# Outward shift of the neighbours and maximum shift of a host atom calculated for point defects in crystals that contain nickel

The table lists the outward shift of the neighbours and maximum shift of a host atom of 11 point defects in crystals that contain nickel, calculated with PBEsol in VASP 6.6.1.

| crystal | crystal structure | defect | mean outward shift of neighbours (Å) | max. shift of a host atom (Å) |
|---|---|---|---|---|
| MnNi2Sb | Heusler | Mn-on-Ni antisite, cell of 32 atoms | 0.00 | 0.024 |
| Be4NiSi | F-43m | Be-on-Ni antisite, cell of 24 atoms | 0.01 | 0.052 |
| NiO | R-3m | O vacancy, cell of 27 atoms | -0.12 | 0.128 |
| NiTe2 | Pa-3 | Ni-on-Te antisite, cell of 24 atoms | 0.04 | 0.306 |
| CoNiCu4 | R-3m | Ni-on-Co antisite, cell of 24 atoms | 0.00 | 0.005 |
| YNiBi | I-4m2 | Y vacancy, +2% biaxial strain in the (001) plane, cell of 23 atoms | 0.02 | 0.111 |
| HfNiGe | I-4m2 | Ni-on-Hf antisite, +2% biaxial strain in the (001) plane, cell of 24 atoms | -0.04 | 0.073 |
| NiSi | Pmmn | Si-on-Ni antisite, cell of 32 atoms | 0.02 | 0.150 |
| HfNi5 | F-43m | Hf-on-Ni antisite (16-fold site), cell of 24 atoms | 0.03 | 0.149 |
| ZrNi2 | cubic Laves | Ni-on-Zr antisite, cell of 24 atoms | -0.05 | 0.336 |
| NiCu | P4/nmm | Cu-on-Ni antisite, cell of 32 atoms | 0.01 | 0.017 |

The outward shift of the neighbours does not follow the maximum shift of a host atom in any clear way here. Among these crystals, the maximum shift of a host atom is largest for the Ni-on-Zr antisite in ZrNi2, at 0.336 Å, and smallest for the Ni-on-Co antisite in CoNiCu4, at 0.005 Å.